Here are 11 films with (11-20) faces, each with its mean nearest-neighbour distance and ionisation energy as calculated using LDA in VASP 6.6.1.

```
crystal            crystal structure                    film  mean nearest-neighbour distance (Å)  ionisation energy (eV)
BaCa2Sb2(11-20)                P-3m1                   5.1 Å                                3.082                   3.878
CdPbTeSe(11-20)                  R3m                   6.4 Å                                2.719                   5.134
Ga3SbAsP(11-20)                 P3m1                   6.0 Å                                2.410                   5.177
AlGaInAs3(11-20)                   –  8 Å, As at the surface                                2.451                   5.280
GaInTe2(11-20)                  R-3m                   4.2 Å                                2.764                   5.359
Hg2TeSe(11-20)                  P3m1                   6.6 Å                                2.631                   5.481
Al2In3AsP4(11-20)                R3m                   6.1 Å                                2.413                   5.565
GaAlP2(11-20)                   P3m1                   5.7 Å                                2.312                   5.890
Zn2TeSe(11-20)                  P3m1                   4.1 Å                                2.393                   5.943
GaAgO2(11-20)                   P3m1                   6.2 Å                                1.915                   6.353
Mg2SeS(11-20)                    R3m                  18.2 Å                                2.432                   6.392
```

BaCa2Sb2(11-20) has the largest mean nearest-neighbour distance in the table, 3.082 Å, and GaAgO2(11-20) the smallest mean nearest-neighbour distance, 1.915 Å. The ionisation energy and the mean nearest-neighbour distance pull in opposite directions for most of these crystals, a higher ionisation energy generally coming with a smaller mean nearest-neighbour distance.

The comparison of Hg2TeSe(11-20) with Ga3SbAsP(11-20) goes against the trend. With 5.481 eV to 5.177 eV, Hg2TeSe(11-20) has the higher ionisation energy, but with 2.631 Å to 2.410 Å, its mean nearest-neighbour distance is the larger of the two. Another pair that goes against the trend is Mg2SeS(11-20) and GaAlP2(11-20). Although Mg2SeS(11-20) has a higher ionisation energy (6.392 eV, against 5.890 eV for GaAlP2(11-20)), its mean nearest-neighbour distance is larger: 2.432 Å as opposed to 2.312 Å. GaAgO2(11-20) and Mg2SeS(11-20) have almost the same ionisation energy, 6.353 eV and 6.392 eV, yet their mean nearest-neighbour distance differs clearly: 1.915 Å against 2.432 Å.